This table lists 16 crystals of three elements together with their minimum optical phonon frequency, refractive index, static permittivity and minimum direct gap, each computed with r2SCAN+D3(BJ)-ATM as implemented in the unnamed code.

```
crystal	structure	min. optical phonon at Γ (cm⁻¹)	long-wavelength refractive index	static relative permittivity	minimum direct gap (eV)
KNbO3	R3m	188	2.2	37.14	3.60
TiZnO3	R-3	141	2.3	23.77	3.51
ZnGeO3	R-3	135	2.0	13.80	3.41
ZnGa2O4	spinel	134	2.0	10.40	3.46
ZrHfO4	I-4m2	131	2.0	13.75	4.86
Zr3Ge3N8	Imm2	104	2.9	31.40	1.59
SrCa2As2	P-3m1	100	2.5	12.79	2.30
AlGaSe5	I-4	93	3.0	22.48	2.09
YAgO2	R-3m	89	2.1	9.83	3.52
Li4AsH	I4_1/a	80	2.5	20.32	1.76
Ca4Bi2O	I4/mmm	63	2.9	25.70	1.46
Y2CdS4	spinel	59	2.4	12.78	1.57
La2Si2O7	P2_1/m	55	1.8	10.63	5.52
K3TaO8	I-42m	46	1.6	9.48	4.15
Au2BrCl	I4_1md	28	2.3	5.42	2.06
HfSnO4	F-43m	-29	1.5	3.82	4.46
```

Across the table, the minimum direct gap spans from 1.46 eV in Ca4Bi2O up to 5.52 eV in La2Si2O7. In broad terms, the refractive index tends to be lower where the minimum direct gap is larger. One exception is AlGaSe5 relative to Y2CdS4. The minimum direct gap is 2.09 eV for AlGaSe5 and 1.57 eV for Y2CdS4, but the refractive index of AlGaSe5, 3.0, is higher than the 2.4 of Y2CdS4. Phonon frequencies reported as negative correspond to imaginary modes, and such modes signify that the structure is unstable in this configuration.